Computed Young's modulus and transverse speed of sound of crystals that contain tin

This table holds Young's modulus and transverse speed of sound of 15 crystals that contain tin. None of it is measured. I calculated everything with PET-OMAD-S in UPET.

```
crystal,structure,Young's modulus (GPa),transverse speed of sound (km/s)
Sn2SbCl,P-6m2,28.30,1.4
SnSiO4,I-4,37.65,2.2
Cd2Cu4Sn2Te7S,Cm,47.20,1.7
CdSn3Se4,R-3m,53.73,1.8
BaGaSnH,P3m1,64.27,2.1
Si2Ge4SnPb,I-4,73.50,2.3
HfAgSn,P-62m,76.88,1.6
Si5Ge4Sn3,P3m1,81.38,2.6
Si2Ge3Sn,Cmc2_1,93.13,2.8
Si8GeSn,R3m,105.12,3.6
Si6GeSn2PbC6,Pm,120.70,3.0
Ti4PdPt3SiSn3,R3m,152.18,2.5
Hf3TiNi4Sn4,P-43m,174.99,2.6
Si3Ge2SnN8,Pm,193.98,4.1
SiGe3Sn2N8,R-3m,342.37,4.6
```

The transverse speed of sound and the Young's modulus tend to rise together in this table. SnSiO4 and HfAgSn go against this. SnSiO4 has the higher transverse speed of sound (2.2 km/s against 1.6 km/s), yet its Young's modulus is lower: 37.65 GPa against 76.88 GPa. The transverse speed of sound ranges from 1.4 km/s for Sn2SbCl to 4.6 km/s for SiGe3Sn2N8. Mean transverse speed of sound: 3.3 km/s for the 7 crystals that contain germanium, 2.0 km/s for the rest.